**Computed ionisation energy, minimum direct gap and electron affinity for films that contain aluminium**

Calculated ionisation energy, minimum direct gap and electron affinity (method HSE06, code VASP) are tabulated for 19 films that contain aluminium.

```
crystal	crystal structure	film	ionisation energy (eV)	minimum direct gap (eV)	electron affinity (eV)
AlSiP3(001)	Pnma	9.1 Å	5.590	1.165	4.755
ZnAlSbTe(11-20)	R3m	6.5 Å	5.513	1.299	4.306
GaAlSb2(110)	I-42d	8.7 Å	5.064	1.761	3.815
AlCdAsSe(11-20)	R3m	6.2 Å	5.859	1.808	4.080
ZnAlPS(11-20)	R3m	5.7 Å	6.155	1.976	4.179
AlWO4(110)	C2/m	14.5 Å	6.171	2.027	4.145
AlAgHg2S4(100)	I-42m	14.4 Å	6.989	2.140	4.946
AlInAs2(11-20)	P3m1	8.3 Å	5.724	2.189	3.578
Al4GaAsP4(010)	Cm	7.8 Å	6.107	2.251	4.082
AlBN2(11-20)	R3m	4.3 Å	5.550	2.340	3.210
Al4Sb2AsP(010)	Cm	4.1 Å	5.871	2.529	3.506
Al2AsP(100)	Pmn2_1	7.9 Å	6.176	2.535	3.642
ZnAl4As4Se(11-20)	R3m	4.0 Å	6.138	2.752	3.397
ZnAlAsSe(11-20)	R3m	8.0 Å	6.131	2.834	3.470
ZnAlNO(100)	Pca2_1	13.7 Å	6.185	3.083	3.169
SrAlGaSe4(100)	P4/nbm	3.8 Å	6.371	3.464	2.996
NbAlO4(010)	P2_12_12	7.4 Å	7.499	3.917	3.581
Li3AlGa2O6(010)	Cm	4.6 Å	7.219	4.020	3.270
CaAl2O4(010)	P2_1/m	7.5 Å	6.362	5.319	1.054
```

Electron affinity and minimum direct gap mostly move in opposite directions in this set. NbAlO4(010) has a larger electron affinity than AlBN2(11-20), 3.581 eV against 3.210 eV, but a larger minimum direct gap, 3.917 eV against 2.340 eV. This runs against the trend. AlAgHg2S4(100) has the largest electron affinity in the table (4.946 eV), and CaAl2O4(010) has the smallest electron affinity (1.054 eV). The electron affinity of AlBN2(11-20) (3.210 eV) is close to that of Li3AlGa2O6(010) (3.270 eV). Their minimum direct gaps, 2.340 eV and 4.020 eV, are not. The mean electron affinity is 3.044 eV for the 5 crystals that contain oxygen and 3.854 eV for all others.